**Calculated band gap and effective electron mass for crystals that contain sodium**

For 12 crystals that contain sodium I computed the band gap and effective electron mass with WC in FLEUR, and the results are collected in the table below. Before these calculations, all structures had been relaxed with PBEsol.

```
crystal              band gap (eV)  electron mass (mₑ)
NaH (rock salt)                3.7                0.47
NaBr (rock salt)               4.1                0.31
NaLi2Sb (Heusler)              0.7                0.27
Na2O (antifluorite)            2.0                0.32
Na3Sb (P6_3/mmc)               0.4                0.07
KNaPdH4 (I-4m2)                2.3                0.62
NaAlTe2 (I4/mcm)               1.2                0.28
NaCuS (P4/nmm)                 0.3                0.11
K2NaAlF6 (Fm-3m)               7.1                0.54
NaLaSe2 (R-3m)                 2.1                0.57
NaCl (rock salt)               5.0                0.39
CsNaPb2Cl6 (P4/mmm)            1.9                0.27
```

Crystals with a larger effective electron mass tend to have a larger band gap as well, though the trend is not strict. The trend breaks for KNaPdH4 relative to NaCl, where a larger effective electron mass (0.62 mₑ rather than 0.39 mₑ) comes with a band gap that is smaller, namely 2.3 eV rather than 5.0 eV. Of all the entries, KNaPdH4 shows the largest effective electron mass (0.62 mₑ) and Na3Sb the smallest (0.07 mₑ).

The band gaps from WC are generally smaller than what is measured. These results do not show whether each crystal can be made in practice, and some of them exist only on paper.